Band gap and density of crystals that contain oxygen

The table lists 8 crystals that contain oxygen with their band gap and density. All values were calculated with r2SCAN+D3(BJ) in VASP 6.6.1.

```
crystal    structure  band gap (eV)  density (g/cm³)
CuO2            Cmcm          0.000             5.83
ZnGa2SiO6      P-6m2          0.000             5.29
MgCdSnO3        P4mm          0.000             5.35
MoO2             R3m          0.674             6.30
RuO4           P-43n          2.593             3.78
HfMo2O8         C2/m          3.451             5.22
Li2C2SN2O         Pm          4.531             1.63
BaP2H4O4        Ccce          5.526             3.12
```

Crystals with a larger band gap tend to have a lower density. The rule is not strict. MoO2 is an exception. Its band gap is larger than that of ZnGa2SiO6 (0.674 eV against 0.000 eV). Yet its density is higher: 6.30 g/cm³ against 5.29 g/cm³.